The density, mean nearest-neighbour distance, elastic constant C11 and Debye temperature of crystals that contain platinum from calculation

For each of 12 crystals that contain platinum, the table gives the density, mean nearest-neighbour distance, elastic constant C11 and Debye temperature as calculated with PBE in Quantum ESPRESSO.

| crystal | structure | density (g/cm³) | mean nearest-neighbour distance (Å) | C11 (GPa) | elastic Debye temperature (K) |
|---|---|---|---|---|---|
| PtSn3S8 | R-3m | 4.707 | 2.49 | 73.2 | 272 |
| PtPb3S8 | R-3m | 5.659 | 2.53 | 51.3 | 200 |
| LiPt | CsCl type | 13.079 | 2.55 | 146.8 | 270 |
| Al2Pt | antifluorite | 7.878 | 2.57 | 172.2 | 287 |
| Ni3Pt | Cu3Au type | 12.634 | 2.58 | 286.5 | 394 |
| ZrPtGe | half-Heusler | 10.011 | 2.68 | 204.0 | 301 |
| MnPtSb | half-Heusler | 10.210 | 2.70 | 136.9 | 209 |
| NaPt2 | cubic Laves | 12.635 | 2.83 | 194.5 | 294 |
| AuPt | R-3m | 19.522 | 2.85 | 293.2 | 203 |
| LiIn2Pt | Heusler | 9.912 | 2.86 | 100.7 | 221 |
| CaPt2 | cubic Laves | 12.507 | 2.88 | 197.7 | 273 |
| YPtBi | half-Heusler | 10.690 | 2.92 | 142.4 | 221 |

The elastic constant C11 is highest for AuPt (293.2 GPa) and lowest for PtPb3S8 (51.3 GPa). The density and the elastic constant C11 tend to move together in this set: crystals with a higher density usually have a higher elastic constant C11.

LiPt does not follow this: its density is higher than that of ZrPtGe (13.079 g/cm³ against 10.011 g/cm³), yet its elastic constant C11 is lower (146.8 GPa against 204.0 GPa). For ZrPtGe the elastic constant C11 is 204.0 GPa and for LiIn2Pt it is 100.7 GPa, a clear difference, even though their density values, 10.011 g/cm³ and 9.912 g/cm³, are nearly the same.